Crystals of space group I4/mcm compared by minimum direct gaps

We calculated the minimum direct gaps for 14 crystals of space group I4/mcm, using r2SCAN in VASP 6.6.1, and collected the results in the table that follows. The geometries used here come from an earlier relaxation with PBE. The mean atomic mass column is different from the others, since it comes straight from the formula rather than from any calculation.

| crystal | mean atomic mass (u) | minimum direct gap (eV) |
|---|---|---|
| SrZrO3 | 45 | 4.221 |
| LaAlO3 | 43 | 4.162 |
| LaGaO3 | 51 | 4.091 |
| LaScO3 | 46 | 3.756 |
| CsPb2Br5 | 118 | 3.579 |
| LaLuO3 | 72 | 3.457 |
| CaTiO3 | 27 | 2.654 |
| MgTiO3 | 24 | 2.636 |
| KBa4Sb3O | 108 | 1.335 |
| RbBa4Sb3O | 113 | 1.280 |
| Ba4NaSb3O | 106 | 1.216 |
| AlInO3 | 38 | 1.190 |
| InS | 73 | 0.505 |
| AlTlH4 | 39 | 0.376 |

If you run down the column, SrZrO3 has the largest minimum direct gap at 4.221 eV, and AlTlH4 has the smallest at 0.376 eV. Sorting by minimum direct gap leaves the mean atomic masses scattered, so for this set there is no clear link between them.